Calculated maximum gap near the Fermi level and change in volume per atom for a set of point defects in crystals that contain sulfur

GPAW calculations with MS2 give the maximum gap near the Fermi level and change in volume per atom of the 6 point defects in crystals that contain sulfur listed here.

```
crystal	crystal structure	defect	max. gap near the Fermi level (eV)	change in volume (%)
SnS2	Fd-3m	25% Cu	0.630	-5.7
LiNbS2	P6_3/mmc	25% Br	0.382	5.3
Zn4CdSe2S3	R3m	Br-doped, cell of 30 atoms	1.579	2.7
ZnS	I-4m2	25% P, −1% biaxial strain in the (001) plane	2.337	1.3
Zn4SeS3	Pm	25% In	0.789	8.7
Cd4Te2SeS	Pmm2	25% Ag	0.401	-3.8
```

Change in volume per atom and maximum gap near the Fermi level show no clear relation in this table.